# Calculated distance to the site's neighbours, density of states near the Fermi level, substitution energy and change in volume per atom for germanium-doped crystals

The table below lists the distance to the site's neighbours, density of states near the Fermi level, substitution energy and change in volume per atom of 8 germanium-doped crystals, all calculated with r2SCAN in the unnamed plane-wave code.

```
crystal  crystal structure                      defect  mean distance to neighbours (Å)  DOS within 0.4 eV of the Fermi level (states/eV per atom)  substitution energy (eV)  change in volume (%)
AlB2                P6/mmm  Ge-doped, cell of 24 atoms                            2.457                                                        0.1                     2.740                   3.0
Ir                     fcc  Ge-doped, cell of 27 atoms                            2.711                                                        0.9                     0.677                   0.1
GaInSb2                R3m  Ge-doped, cell of 32 atoms                            2.720                                                        0.1                     1.159                  -0.5
WSi2                I4/mmm  Ge-doped, cell of 27 atoms                            2.689                                                        0.2                     5.750                   2.0
Cu3AsS4              I-42m  Ge-doped, cell of 32 atoms                            2.249                                                        0.3                    -1.221                  -0.2
Pd                     fcc  Ge-doped, cell of 27 atoms                            2.735                                                        1.5                    -1.686                  -0.2
InP              rock salt  Ge-doped, cell of 32 atoms                            2.840                                                        0.4                     0.870                   1.0
MoN               P6_3/mmc  Ge-doped, cell of 32 atoms                            2.342                                                        0.4                     3.280                   1.3
```

Crystals with a larger change in volume per atom tend to have a higher substitution energy as well. One deviation concerns Ge-doped Ir and Ge-doped GaInSb2, where the change in volume per atom is larger for Ge-doped Ir (0.1 %, compared with -0.5 % for Ge-doped GaInSb2) but the substitution energy of Ge-doped Ir (0.677 eV) is lower than that of Ge-doped GaInSb2 (1.159 eV). Among these crystals, Ge-doped WSi2 has the highest substitution energy, 5.750 eV, and Ge-doped Pd the lowest substitution energy, -1.686 eV.

In these calculations the defects carry no charge, and the energies are referenced to the pure elements, with which atoms are exchanged.